Films that contain sulfur: ionisation energy, electron affinity and minimum direct gap

For 15 films that contain sulfur, we collect here the ionisation energy, electron affinity and minimum direct gap as obtained from LDA calculations carried out in GPAW 26.7.0. The structures used here had previously been relaxed with PBEsol.

<table>
<tr><th>crystal</th><th>crystal structure</th><th>film</th><th>ionisation energy (eV)</th><th>electron affinity (eV)</th><th>minimum direct gap (eV)</th></tr>
<tr><td>NaHS(100)</td><td>–</td><td>11 Å, Na at the surface</td><td>5.174</td><td>2.4</td><td>2.76</td></tr>
<tr><td>HfSO(001)</td><td>P2_13</td><td>5.6 Å</td><td>6.060</td><td>3.5</td><td>2.60</td></tr>
<tr><td>ZnS(110)</td><td>zinc blende</td><td>11.4 Å</td><td>6.279</td><td>4.0</td><td>2.29</td></tr>
<tr><td>ZnBeTeS(010)</td><td>Cm</td><td>9.7 Å</td><td>5.833</td><td>3.7</td><td>2.23</td></tr>
<tr><td>CdZnS2(11-20)</td><td>P3m1</td><td>7.9 Å</td><td>6.333</td><td>4.3</td><td>2.02</td></tr>
<tr><td>BiSI(010)</td><td>Pnma</td><td>8.3 Å</td><td>6.222</td><td>4.4</td><td>1.89</td></tr>
<tr><td>AgGaS2(110)</td><td>I-42d</td><td>12.0 Å</td><td>6.172</td><td>4.6</td><td>1.52</td></tr>
<tr><td>ZnGa2TeS3(101)</td><td>–</td><td>9 Å, Te at the surface</td><td>5.614</td><td>4.2</td><td>1.42</td></tr>
<tr><td>CdHgTeS(11-20)</td><td>P3m1</td><td>6.6 Å</td><td>5.767</td><td>4.4</td><td>1.33</td></tr>
<tr><td>Cs2RbKS6(010)</td><td>Cm</td><td>15.3 Å</td><td>4.652</td><td>3.4</td><td>1.28</td></tr>
<tr><td>GeS(11-20)</td><td>R3m</td><td>7.5 Å</td><td>5.034</td><td>4.2</td><td>1.01</td></tr>
<tr><td>GaCuS2(11-20)</td><td>P3m1</td><td>5.6 Å</td><td>5.568</td><td>4.7</td><td>0.89</td></tr>
<tr><td>In2CS(11-20)</td><td>R3m</td><td>5.7 Å</td><td>4.936</td><td>4.6</td><td>0.39</td></tr>
<tr><td>Hf3Sn3Te2S10(110)</td><td>–</td><td>8 Å, Te at the surface</td><td>5.804</td><td>5.5</td><td>0.26</td></tr>
<tr><td>HgS(10-10)</td><td>P6_3mc</td><td>7.2 Å</td><td>5.146</td><td>4.9</td><td>0.23</td></tr>
</table>

On the whole, the electron affinity is smaller where the minimum direct gap is larger, although the trend is not strict. Among the departures from this tendency is CdZnS2(11-20). Its minimum direct gap of 2.02 eV exceeds the 1.28 eV of Cs2RbKS6(010), whereas its electron affinity (4.3 eV) is larger than the 3.4 eV found for Cs2RbKS6(010). Of all entries, NaHS(100) shows the largest minimum direct gap and HgS(10-10) the smallest.